## Table of Young's modulus, Debye temperature and maximum zone-centre phonon frequency without LO shift for crystals of two elements

The table below lists the Young's modulus, Debye temperature and maximum zone-centre phonon frequency without LO shift of 11 crystals of two elements, all calculated with PET-MAD-S 1.6 in UPET.

| crystal | structure | Young's modulus (GPa) | elastic Debye temperature (K) | max. phonon at Γ, no LO shift (cm⁻¹) |
|---|---|---|---|---|
| VN | WC type | 603.83 | 1027.24 | 614.38 |
| ScN | rock salt | 401.67 | 917.99 | 364.22 |
| IrMo7 | Pm-3 | 256.98 | 389.93 | 256.45 |
| VMo3 | Immm | 237.51 | 422.63 | 249.63 |
| AlPt7 | Fm-3m | 178.94 | 250.92 | 212.00 |
| Ti3Ru | Cmcm | 158.10 | 405.75 | 294.30 |
| BeSe | zinc blende | 134.97 | 462.42 | 504.02 |
| Si9Ge5 | Cm | 125.02 | 455.13 | 490.62 |
| SrGa2 | P6/mmm | 83.43 | 296.18 | 223.21 |
| PbS | rock salt | 71.12 | 213.93 | 72.03 |
| Al2Sn | CdI2 type | 17.71 | 141.03 | 295.19 |

- Of all the entries, PbS shows the lowest maximum zone-centre phonon frequency without LO shift and VN the highest, with values of 72.03 cm⁻¹ and 614.38 cm⁻¹ respectively.
- A higher maximum zone-centre phonon frequency without LO shift usually goes together with a higher Debye temperature in this table.
- Not every pair follows this rule. With 295.19 cm⁻¹ against 249.63 cm⁻¹, Al2Sn has a higher maximum zone-centre phonon frequency without LO shift than VMo3, but its Debye temperature is lower: 141.03 K compared with 422.63 K.